**Minimum direct gap, electron affinity and ionisation energy in films that contain selenium**

The table lists the minimum direct gap, electron affinity and ionisation energy of 10 films that contain selenium, calculated with r2SCAN+rVV10 in VASP. These calculations used structures relaxed in advance with r2SCAN.

| crystal | crystal structure | film | minimum direct gap (eV) | electron affinity (eV) | ionisation energy (eV) |
|---|---|---|---|---|---|
| ThSeO(100) | P4/nmm | 8.0 Å | 2.2 | 2.73 | 4.88 |
| Ca3SeS2(11-20) | P-6m2 | 8.0 Å | 2.7 | 2.20 | 4.85 |
| GeSb2Te2Se2(10-11) | R-3m | 10.6 Å | 0.2 | 4.43 | 4.63 |
| GeSnSeS(11-20) | R3m | 6.0 Å | 1.4 | 4.17 | 5.10 |
| Bi2SeO2(101) | I4/mmm | 7.4 Å | 2.2 | 2.81 | 4.99 |
| SnPb2Se3(100) | I4/mmm | 8.6 Å | 1.1 | 3.68 | 4.74 |
| PbSe(110) | rock salt | 11.0 Å | 0.3 | 4.32 | 4.59 |
| MgSe(11-20) | – | 8 Å, Se at the surface | 3.5 | 3.13 | 6.60 |
| HgSe(110) | zinc blende | 4.3 Å | 1.4 | 4.20 | 5.56 |
| CdPbSeS(11-20) | P3m1 | 8.1 Å | 1.8 | 3.88 | 5.61 |

The electron affinity tends to fall as the minimum direct gap rises across the table. MgSe(11-20) and ThSeO(100) are one exception. MgSe(11-20) has the larger minimum direct gap of the two, 3.5 eV compared with 2.2 eV, while its electron affinity, 3.13 eV, is larger than that of ThSeO(100), 2.73 eV. Of the crystals listed, GeSb2Te2Se2(10-11) has the largest electron affinity (4.43 eV) and Ca3SeS2(11-20) the smallest (2.20 eV).